Calculated degrees of spin polarisation near the Fermi level of crystals that contain nickel

We calculated the degrees of spin polarisation near the Fermi level of 8 crystals that contain nickel with PBEsol, using Quantum ESPRESSO 7.5, and collected the results in the table below. Mean atomic masses were taken from the formulas rather than calculated.

| crystal | structure | mean atomic mass (u) | degree of spin polarisation (%) |
|---|---|---|---|
| Mn2ZnNi4Si | R-3m | 55 | 24 |
| Co2NiRu3 | P-3m1 | 80 | 5 |
| CoNiCu2 | I-4m2 | 61 | 73 |
| MnNi3 | I4/mmm | 58 | 7 |
| Co2NiPd | P2_1/m | 71 | 67 |
| CoNi3 | Cu3Au type | 59 | 79 |
| MnCoNi2 | F-43m | 58 | 51 |
| CoNi2Mo2 | I4mm | 74 | 50 |

The mean atomic mass and the degree of spin polarisation near the Fermi level show no clear relation in this table. Compare MnNi3 and CoNi3. Their mean atomic mass is nearly equal, 58 u and 59 u, while their degree of spin polarisation near the Fermi level clearly differs, 7 % and 79 %.